## A table of crystals that contain copper with their density of states near the Fermi level and Fermi velocity

Here we collect 11 crystals that contain copper together with their density of states near the Fermi level and Fermi velocity. Every value was calculated with revPBE, using SIESTA.

```
crystal    structure  DOS within 0.2 eV of the Fermi level (states/eV per atom)  mean Fermi velocity (×10⁵ m/s)
CuRu2         P4/mmm                                                       1.61                             3.6
ZrCu            R-3m                                                       1.12                             3.8
CuAgIrRu        P3m1                                                       0.82                             4.4
Ta2Cu         P4/mmm                                                       0.64                             4.4
Cu2TeSe        P-6m2                                                       0.62                             5.8
CuW3      Cu3Au type                                                       0.55                             6.1
CuPt            R-3m                                                       0.43                             7.5
AlCu2Ru        F-43m                                                       0.39                             4.9
AlCu       CsCl type                                                       0.36                             9.1
AlCu            R-3m                                                       0.32                             9.4
Al2Cu      CdI2 type                                                       0.25                            10.4
```

On the whole, the Fermi velocity is lower where the density of states near the Fermi level is higher, although this is a tendency and not a strict rule. One exception: CuW3 has a higher density of states near the Fermi level than AlCu2Ru (0.55 states/eV per atom against 0.39 states/eV per atom), while its Fermi velocity is higher (6.1 ×10⁵ m/s against 4.9 ×10⁵ m/s). The Fermi velocity is highest for Al2Cu, at 10.4 ×10⁵ m/s, and lowest for CuRu2, at 3.6 ×10⁵ m/s.